Values of shear modulus, elastic constant C44, density and elastic constant C13 were computed with SevenNet-l3i5 in SevenNet for 17 crystals that contain zirconium. They are listed below.

| crystal | shear modulus (GPa) | C44 (GPa) | density (g/cm³) | C13 (GPa) |
|---|---|---|---|---|
| Zr2Hf3NO4 (R3m) | 50.71 | 64.23 | 10.8 | 257 |
| ZrNbO4 (R-3m) | 68.62 | 104.59 | 6.2 | 219 |
| Zr3O2 (R-3c) | 64.17 | 62.27 | 7.0 | 189 |
| Zr2HfN3 (P-3m1) | 124.00 | 145.77 | 9.2 | 177 |
| Zr2Hf3B4N (R3m) | 92.82 | 139.42 | 9.3 | 150 |
| Zr4AlN3 (P6_3/mmc) | 77.33 | 73.40 | 6.2 | 135 |
| ZrCrN2 (P-3m1) | 77.99 | 60.97 | 6.7 | 134 |
| ZrHfTiGeO8 (I-4) | 40.80 | 36.84 | 6.6 | 130 |
| Zr4CrN5 (I4/m) | 92.18 | 81.10 | 6.9 | 129 |
| NaLaZr2O6 (P4/mmm) | 68.25 | 48.12 | 5.1 | 101 |
| Zr4Ti4Ag3Au (I4mm) | 31.55 | 38.49 | 7.7 | 97 |
| ZrTiMn2O6 (R3) | 49.65 | 40.09 | 4.8 | 95 |
| ZrSi7C8 (R3m) | 55.13 | 13.10 | 3.6 | 81 |
| ZrSnO3 (R3m) | 40.10 | 30.88 | 5.6 | 67 |
| ZrO2 (P4_2/nmc) | 42.93 | 6.85 | 5.8 | 49 |
| SrZrI2 (P-3m1) | 23.24 | 29.29 | 6.0 | 27 |
| Zr4SeS7 (R3m) | 21.57 | 20.61 | 3.8 | 22 |

The highest shear modulus in the table is that of Zr2HfN3, 124.00 GPa, and the lowest is that of Zr4SeS7, 21.57 GPa. There is a tendency for the elastic constant C44 to be higher in crystals whose shear modulus is higher. The trend is broken by ZrSi7C8 and Zr4Ti4Ag3Au. With 55.13 GPa, ZrSi7C8 has a higher shear modulus than Zr4Ti4Ag3Au with 31.55 GPa, but the elastic constant C44 of ZrSi7C8 (13.10 GPa) is lower than that of Zr4Ti4Ag3Au (38.49 GPa). Zr2Hf3B4N and Zr4CrN5 differ little in shear modulus (92.82 GPa against 92.18 GPa) but clearly in elastic constant C44 (139.42 GPa against 81.10 GPa). Averaged over the 6 crystals that contain nitrogen, the shear modulus is 85.84 GPa, compared with 46.00 GPa for the remaining crystals.